### Results for crystals that contain tantalum: densities of states near the Fermi level

For 18 crystals that contain tantalum, the densities of states near the Fermi level were calculated with PBEsol using GPAW 26.7.0. The results are collected in the following table. The crystal structures had been relaxed with PBE beforehand. Unlike the other columns, the mean atomic mass is derived from the formula alone and not from the calculations.

```json
[
  {"crystal": "TaNbN2", "structure": "Pmm2", "DOS within 0.2 eV of the Fermi level (states/eV per atom)": 0.062, "mean atomic mass (u)": 75.47},
  {"crystal": "Sr2HfTaO6", "structure": "P4/mmm", "DOS within 0.2 eV of the Fermi level (states/eV per atom)": 0.203, "mean atomic mass (u)": 63.07},
  {"crystal": "TaSnS8", "structure": "P422", "DOS within 0.2 eV of the Fermi level (states/eV per atom)": 0.206, "mean atomic mass (u)": 55.61},
  {"crystal": "TaWSi4", "structure": "C2/m", "DOS within 0.2 eV of the Fermi level (states/eV per atom)": 0.242, "mean atomic mass (u)": 79.52},
  {"crystal": "TaNbS8", "structure": "P422", "DOS within 0.2 eV of the Fermi level (states/eV per atom)": 0.250, "mean atomic mass (u)": 53.03},
  {"crystal": "TiTaSi3Ge", "structure": "C2", "DOS within 0.2 eV of the Fermi level (states/eV per atom)": 0.277, "mean atomic mass (u)": 64.28},
  {"crystal": "HfTaNb2C4", "structure": "P-6m2", "DOS within 0.2 eV of the Fermi level (states/eV per atom)": 0.314, "mean atomic mass (u)": 74.16},
  {"crystal": "Ta4WC5", "structure": "I4/m", "DOS within 0.2 eV of the Fermi level (states/eV per atom)": 0.347, "mean atomic mass (u)": 96.77},
  {"crystal": "Ta3Sb", "structure": "Pm-3n", "DOS within 0.2 eV of the Fermi level (states/eV per atom)": 0.371, "mean atomic mass (u)": 166.15},
  {"crystal": "TaVC", "structure": "P3m1", "DOS within 0.2 eV of the Fermi level (states/eV per atom)": 0.409, "mean atomic mass (u)": 81.30},
  {"crystal": "HfTaSiGe", "structure": "Pmmm", "DOS within 0.2 eV of the Fermi level (states/eV per atom)": 0.418, "mean atomic mass (u)": 115.04},
  {"crystal": "Li2ScTaIr4", "structure": "R-3m", "DOS within 0.2 eV of the Fermi level (states/eV per atom)": 0.449, "mean atomic mass (u)": 126.08},
  {"crystal": "TaNb2CN2", "structure": "Cm", "DOS within 0.2 eV of the Fermi level (states/eV per atom)": 0.457, "mean atomic mass (u)": 67.80},
  {"crystal": "TaWO4", "structure": "Cmmm", "DOS within 0.2 eV of the Fermi level (states/eV per atom)": 0.508, "mean atomic mass (u)": 71.46},
  {"crystal": "Ta2PtWSi4", "structure": "Pm", "DOS within 0.2 eV of the Fermi level (states/eV per atom)": 0.586, "mean atomic mass (u)": 106.64},
  {"crystal": "Ta2AuPd", "structure": "Pmmm", "DOS within 0.2 eV of the Fermi level (states/eV per atom)": 0.619, "mean atomic mass (u)": 166.32},
  {"crystal": "Ta2Cu", "structure": "P4/mmm", "DOS within 0.2 eV of the Fermi level (states/eV per atom)": 0.639, "mean atomic mass (u)": 141.82},
  {"crystal": "HfTaSi", "structure": "Amm2", "DOS within 0.2 eV of the Fermi level (states/eV per atom)": 0.710, "mean atomic mass (u)": 129.17}
]
```

The data suggest that density of states near the Fermi level and mean atomic mass are linked, in the sense that a higher mean atomic mass is mostly found together with a higher density of states near the Fermi level. Against this tendency, TaNb2CN2 has a higher density of states near the Fermi level than Ta4WC5 (0.457 states/eV per atom and 0.347 states/eV per atom) but a lower mean atomic mass (67.80 u and 96.77 u). Another case of this kind concerns TaWO4 and Ta3Sb. The density of states near the Fermi level of TaWO4, at 0.508 states/eV per atom, is higher than the 0.371 states/eV per atom found for Ta3Sb. Nevertheless, its mean atomic mass is lower, with 71.46 u compared with 166.15 u. Among the entries, HfTaSi has the highest density of states near the Fermi level, at 0.710 states/eV per atom, and TaNbN2 has the lowest density of states near the Fermi level, at 0.062 states/eV per atom.